The table below lists the elastic constant C12 and shear modulus of 12 crystals of three elements, calculated with PET-OMat-S+D3(BJ) in UPET. The mean atomic mass column needs no calculation, since it is fixed by the formula of each crystal.

```
crystal,structure,mean atomic mass (u),C12 (GPa),shear modulus (GPa)
GaIn2As3,I-4m2,87.35,26.3,27.46
Cd5TeSe4,I-4m2,100.55,29.9,13.74
Mg3Te2Se,P3m1,67.85,33.5,11.65
Ga2InSb3,P6_3mc,103.26,34.0,23.41
Mg4Te3Se,P3m1,69.87,34.1,10.82
In8As7P,R3,92.12,38.8,25.37
GaIn5P6,P3m1,69.14,46.0,31.70
HfSiC2,R3m,57.65,93.6,46.11
Zr3Si3N8,P-6,33.57,115.0,21.51
LuTaO4,R-3m,69.99,151.4,117.70
VAl3O6,R3,22.79,170.7,119.67
Hf2CN4,P-3m1,60.72,176.5,32.32
```

- The highest shear modulus in the table, 119.67 GPa, is found for VAl3O6. At the other end, Mg4Te3Se has the lowest shear modulus, 10.82 GPa.
- Where the shear modulus is higher, the elastic constant C12 is usually higher too.
- The rule does not hold for every pair. Although GaIn2As3 has the higher shear modulus (27.46 GPa, compared with 10.82 GPa for Mg4Te3Se), its elastic constant C12 of 26.3 GPa is lower than the 34.1 GPa of Mg4Te3Se.